Computed minimum direct gap, electron affinity and ionisation energy for films with (001) faces

Here we look at 9 films with (001) faces. For each one, LDA calculations in VASP gave the minimum direct gap, electron affinity and ionisation energy shown in the table. The structures themselves were relaxed with PBE, not with the method used for the values.

\begin{tabular}{lrrrrr}
\hline
crystal & crystal structure & film & minimum direct gap (eV) & electron affinity (eV) & ionisation energy (eV) \\
\hline
Sc4InN5(001) & I4/m & 9.1 Å & 1.1 & 3.225 & 4.3 \\
BaO2(001) & I4/mmm & 13.8 Å & 2.2 & 2.521 & 4.7 \\
Sr2Ca3Br10(001) & – & 11 Å, Sr at the surface & 3.9 & 2.309 & 6.2 \\
HfTiO4(001) & P2\_1/c & 10.4 Å & 2.5 & 4.362 & 6.9 \\
LaNbO4(001) & I4\_1/a & 5.9 Å & 4.1 & 3.076 & 7.1 \\
Ga2O3(001) & C2/m & 11.4 Å & 0.9 & 6.237 & 7.1 \\
ScTaO4(001) & P2/c & 5.1 Å & 2.8 & 4.351 & 7.2 \\
HfO2(001) & Pbca & 5.1 Å & 3.0 & 4.637 & 7.6 \\
SiO2(001) & P4\_12\_12 & 5.3 Å & 3.3 & 4.989 & 8.3 \\
\hline
\end{tabular}

There is a clear tendency in the table. Crystals whose ionisation energy is higher usually have an electron affinity that is larger. Sc4InN5(001) and Sr2Ca3Br10(001) break the rule: Sr2Ca3Br10(001) has a higher ionisation energy (6.2 eV against 4.3 eV) and still a smaller electron affinity (2.309 eV against 3.225 eV). HfO2(001) and Ga2O3(001) also break the trend. Of the two, HfO2(001) has the higher ionisation energy, 7.6 eV compared with 7.1 eV, yet its electron affinity, 4.637 eV, is smaller than that of Ga2O3(001), 6.237 eV. The largest electron affinity in the table belongs to Ga2O3(001) (6.237 eV), the smallest to Sr2Ca3Br10(001) (2.309 eV).